This table collects the mean nearest-neighbour distance, work function and surface energy of 8 films that contain iridium. The values come from PBE calculations carried out in VASP.

| crystal | crystal structure | film | mean nearest-neighbour distance (Å) | work function (eV) | surface energy (J/m²) |
|---|---|---|---|---|---|
| CoIrRu2(100) | I4/mmm | 3.7 Å | 2.4415 | 5.000 | 2.8 |
| PtIrSi2(010) | P2_1/m | 3.6 Å | 2.3675 | 4.722 | 1.4 |
| Al3NiCuIr(110) | P4mm | 8.4 Å | 2.5080 | 4.778 | 1.4 |
| LaIr2As2(100) | P4/nmm | 4.3 Å | 2.5501 | 4.017 | 0.9 |
| LaNiIrAs2(100) | P4/nmm | 6.5 Å | 2.5422 | 3.936 | 1.0 |
| Al4CuIr(100) | I422 | 6.1 Å | 2.4740 | 4.332 | 1.5 |
| Ir2P(111) | antifluorite | 19.4 Å | 2.4056 | 4.999 | 1.8 |
| CoIrSi2(001) | P2_1 | 9.3 Å | 2.3577 | 4.646 | 1.5 |

A larger work function generally goes with a higher surface energy. The trend does not hold for PtIrSi2(010) against Al4CuIr(100). Although PtIrSi2(010) has a larger work function, 4.722 eV compared with 4.332 eV, its surface energy of 1.4 J/m² is lower than the 1.5 J/m² of Al4CuIr(100). A further exception is Al3NiCuIr(110), which has a larger work function than CoIrSi2(001) (4.778 eV against 4.646 eV), yet its surface energy is lower: 1.4 J/m² against 1.5 J/m². At the two ends of the range in work function stand CoIrRu2(100), with 5.000 eV, and LaNiIrAs2(100), with 3.936 eV. The work function hardly separates CoIrRu2(100) (5.000 eV) from Ir2P(111) (4.999 eV). Their surface energies, 2.8 J/m² and 1.8 J/m², differ distinctly.